The table below lists minimum direct gap, surface energy and electron affinity for 10 films with (010) faces that contain oxygen. These are calculated values, obtained with PBE using CP2K 2026.2.

```
crystal,crystal structure,film,minimum direct gap (eV),surface energy (J/m²),electron affinity (eV)
AlInCu2O4(010),C2/m,6.2 Å,0.33,0.8,4.40
MgSn2O3(010),P2_1/m,8.0 Å,1.38,0.6,3.05
SiO2(010),Cc,8.8 Å,1.65,1.8,4.95
TiGeO4(010),Cmmm,6.5 Å,1.70,0.6,6.23
Li2ZrO3(010),C2/c,4.5 Å,1.79,2.6,3.02
TiO2(010),Pbcn,11.2 Å,2.60,0.8,4.58
YNbO4(010),P2/c,10.8 Å,3.29,1.2,3.95
PbCO3(010),Pnma,10.5 Å,3.35,0.4,3.40
ZrHfO4(010),Pc,5.3 Å,3.96,1.1,3.42
SiGeO4(010),Cc,4.4 Å,4.17,0.4,4.28
```

Looking at the minimum direct gap, the range runs from 0.33 eV for AlInCu2O4(010) up to 4.17 eV for SiGeO4(010). I could not see any consistent connection between the surface energies and the minimum direct gaps in this set.